**How crystals that contain copper compare in effective hole mass, formation energy and Debye temperature**

What follows are the calculated effective hole mass, formation energy and Debye temperature of 6 crystals that contain copper. The method was PBEsol, and the program was GPAW 26.7.0.

| crystal | structure | hole mass (mₑ) | formation energy (eV/atom) | elastic Debye temperature (K) |
|---|---|---|---|---|
| Ga5CuS8 | P-42m | 1.28 | -0.6654 | 332.7 |
| Cs3CuGe4 | Pmmn | 0.43 | -0.2148 | 148.6 |
| CdCu2SiSe2S2 | Fmm2 | 0.37 | -0.4512 | 286.1 |
| AlCuTe2 | I-42d | 0.23 | -0.2977 | 242.8 |
| LiGa2CuTe4 | I-4 | 0.23 | -0.4078 | 203.6 |
| AlInCu2Te4 | I-4 | 0.14 | -0.2625 | 219.3 |

At the top of the Debye temperature scale sits Ga5CuS8, with 332.7 K. At the bottom sits Cs3CuGe4, with 148.6 K. In most cases, the crystals with the higher Debye temperature show the lower formation energy. The tendency does not hold for AlCuTe2 and LiGa2CuTe4. Of the two, AlCuTe2 has the higher Debye temperature, at 242.8 K compared with 203.6 K. But its formation energy of -0.2977 eV/atom is higher than the -0.4078 eV/atom of LiGa2CuTe4.